The table lists 9 sheets that contain titanium with their electron affinity and effective hole mass. All values were calculated with PBEsol in the unnamed code.

| crystal | electron affinity (eV) | hole mass (mₑ) |
|---|---|---|
| MgTiO3 | 1.650 | 2.0 |
| PbTiO3 | 1.977 | 1.9 |
| TiGeO3 | 3.942 | 1.2 |
| ZrTiSnSe6 | 5.385 | 0.3 |
| ZrHf2TiS8 | 5.580 | 0.2 |
| Hf3TiS8 | 5.584 | 0.2 |
| ZrTiSnS6 | 5.621 | 0.4 |
| HfTiS4 | 5.670 | 0.2 |
| Hf2TiSnS8 | 5.795 | 0.3 |

Crystals with a larger effective hole mass mostly have a smaller electron affinity. This is a tendency, and exceptions occur. Hf2TiSnS8 and ZrHf2TiS8 go against this tendency. Hf2TiSnS8 has the larger effective hole mass of the two (0.3 mₑ against 0.2 mₑ). Yet its electron affinity is larger (5.795 eV against 5.580 eV). A mean effective hole mass of 1.7 mₑ holds for the 3 crystals that contain oxygen. The remaining crystals give a mean of 0.3 mₑ.